## A table of substitution energy and maximum gap near the Fermi level for point defects in crystals that contain antimony

The table lists the substitution energy and maximum gap near the Fermi level of 9 point defects in crystals that contain antimony. All values were calculated with PBE in GPAW 26.7.0.

<table>
<tr><th>crystal</th><th>crystal structure</th><th>defect</th><th>substitution energy (eV)</th><th>max. gap near the Fermi level (eV)</th></tr>
<tr><td>Na2BiSbO6</td><td>R3</td><td>Mg-doped, cell of 40 atoms</td><td>-1.27</td><td>1.89</td></tr>
<tr><td>ScSbO4</td><td>Cmmm</td><td>Y-doped, cell of 24 atoms</td><td>0.15</td><td>1.43</td></tr>
<tr><td>Ag3SbS3</td><td>R3c</td><td>Mg-doped, cell of 28 atoms</td><td>-0.96</td><td>1.05</td></tr>
<tr><td>Zr2Rh2BiSb</td><td>R3m</td><td>Sn-doped, cell of 24 atoms</td><td>0.02</td><td>1.03</td></tr>
<tr><td>Al6Sb2As3P</td><td>Cm</td><td>Te-doped, cell of 36 atoms</td><td>1.05</td><td>0.86</td></tr>
<tr><td>Ca3SbN</td><td>Pm-3m</td><td>Te-doped, cell of 35 atoms</td><td>0.00</td><td>0.53</td></tr>
<tr><td>Al2SbAs</td><td>P-4m2</td><td>Sn-doped, cell of 32 atoms</td><td>1.25</td><td>0.42</td></tr>
<tr><td>Sb2Te2S</td><td>–</td><td>Si-doped, sheet, cell of 30 atoms</td><td>1.02</td><td>0.42</td></tr>
<tr><td>Al4SbAsP2</td><td>P-42m</td><td>Ge-doped, cell of 32 atoms</td><td>1.86</td><td>0.38</td></tr>
</table>

By maximum gap near the Fermi level, Mg-doped Na2BiSbO6 comes out on top with 1.89 eV and Ge-doped Al4SbAsP2 at the bottom with 0.38 eV. Ordering the crystals by rising maximum gap near the Fermi level puts them roughly in order of falling substitution energy. Compare Y-doped ScSbO4 and Te-doped Ca3SbN. The maximum gap near the Fermi level is 1.43 eV for Y-doped ScSbO4 and 0.53 eV for Te-doped Ca3SbN, so Y-doped ScSbO4 has the larger maximum gap near the Fermi level. Still, its substitution energy of 0.15 eV is higher than the 0.00 eV of Te-doped Ca3SbN. The mean maximum gap near the Fermi level is 0.55 eV among the 3 crystals that contain arsenic and 1.06 eV among the others.

We consider neutral defects only. Atoms removed or added are exchanged with the pure elements.